### Computed elastic constant C12 and minimum optical phonon frequency for crystals that contain tin

Below are 11 crystals that contain tin. For each one the table gives the elastic constant C12 and minimum optical phonon frequency, as calculated with PET-OMat-S in UPET.

| crystal | structure | C12 (GPa) | min. optical phonon at Γ (cm⁻¹) |
|---|---|---|---|
| Mn6GaSn | P-6m2 | 61.9 | 110.73 |
| Mg8SiGe2Sn | I4/mmm | 21.4 | 99.16 |
| Cu4SnN4 | P-43m | 106.3 | 72.64 |
| SrFeSnAsO6 | R3 | 72.7 | 65.43 |
| SnPb3 | Fm-3m | 48.2 | 52.21 |
| CuAgPdSn | R3m | 106.5 | 37.07 |
| Ge2Sn3C9 | R3m | 102.2 | 32.21 |
| Ag5AuSn6 | P-3m1 | 67.3 | 26.25 |
| Si3GeSn4 | R3m | 25.2 | 23.25 |
| CaY2SnS6 | P-6m2 | 68.9 | -129.04 |
| CdSn3O4 | Pm-3m | 64.9 | -289.76 |

The table spans elastic constant C12 values from 21.4 GPa for Mg8SiGe2Sn up to 106.5 GPa for CuAgPdSn. No clear pattern connects minimum optical phonon frequency with elastic constant C12 across the table. In the phonon table, a negative frequency stands for an imaginary one. It means the structure is not stable in this form. Whether every one of these crystals can be synthesised is not something these calculations answer, and a few are purely hypothetical.